None of the values in this table are measured. The density of states near the Fermi level and Fermi velocity of these 10 crystals that contain titanium come from revPBE calculations carried out in FLEUR. The crystal structures were relaxed beforehand with a different method, PBEsol. Unlike the other columns, the mean atomic mass needs no calculation, since the formula alone fixes it.

```
crystal	structure	DOS within 0.2 eV of the Fermi level (states/eV per atom)	mean atomic mass (u)	mean Fermi velocity (×10⁵ m/s)
TiTaRe2	Pmmm	0.488	150.3	6.147
TiAgIr2	P4/mmm	0.777	135.0	3.105
TiNbRu2	P4/mmm	0.746	85.7	3.543
LiTiTe2	P-3m1	0.473	77.5	3.020
TiGa2Ag	P4/mmm	0.440	73.8	4.855
Ti2ZnPd	P4/mmm	1.043	66.9	2.730
TiCo	R-3m	1.020	53.4	3.734
LiTiSe2	P-3m1	0.571	53.2	3.428
ZrTiN2	P4/mmm	0.406	41.8	7.467
TiN	rock salt	0.408	30.9	7.226
```

Of all the crystals listed, ZrTiN2 has the highest Fermi velocity (7.467 ×10⁵ m/s) and Ti2ZnPd the lowest (2.730 ×10⁵ m/s). In most cases, going to a crystal with a higher density of states near the Fermi level brings a lower Fermi velocity. The tendency does not hold everywhere. Take TiCo and LiTiTe2: TiCo has the higher density of states near the Fermi level, 1.020 states/eV per atom against 0.473 states/eV per atom, but its Fermi velocity of 3.734 ×10⁵ m/s is higher than the 3.020 ×10⁵ m/s of LiTiTe2.